# Band gaps across crystals of space group P-6m2

I ran HSE06@PBE calculations in GPAW 26.7.0 for 13 crystals of space group P-6m2. The table gives their band gaps. The crystal structures had been relaxed beforehand with r2SCAN, a different method from the one used here. Unlike the other columns, the mean atomic mass is fixed by the formula.

```
crystal,mean atomic mass (u),band gap (eV)
Cs6Se2ICl,111.78,2.555
SrPt2PbO6,78.10,2.350
Ag2SnPbO4,75.71,0.754
SrCaPt2O6,61.39,3.190
La2AlBiO6,60.98,3.180
CsPbHCO3,57.30,1.815
La2YAlO6,48.97,4.987
KSrGeO3F,38.05,4.471
RbSrCO3F,36.01,5.989
MgZnO2,30.42,3.023
KSrCO3F,29.39,5.949
NaSrCO3F,27.09,5.322
Mg2ZnO3,27.00,3.703
```

RbSrCO3F comes out with the largest band gap, 5.989 eV. At the other end is Ag2SnPbO4, with 0.754 eV. Band gap and mean atomic mass mostly move in opposite directions. Where the band gap is larger, the mean atomic mass is usually lower. RbSrCO3F is one case that doesn't fit. Its band gap of 5.989 eV is larger than the 3.703 eV of Mg2ZnO3. Its mean atomic mass of 36.01 u is higher than the 27.00 u of Mg2ZnO3. Moving one element down its group, we get NaSrCO3F 5.322 eV, KSrCO3F 5.949 eV, RbSrCO3F 5.989 eV. The band gap is higher at each step.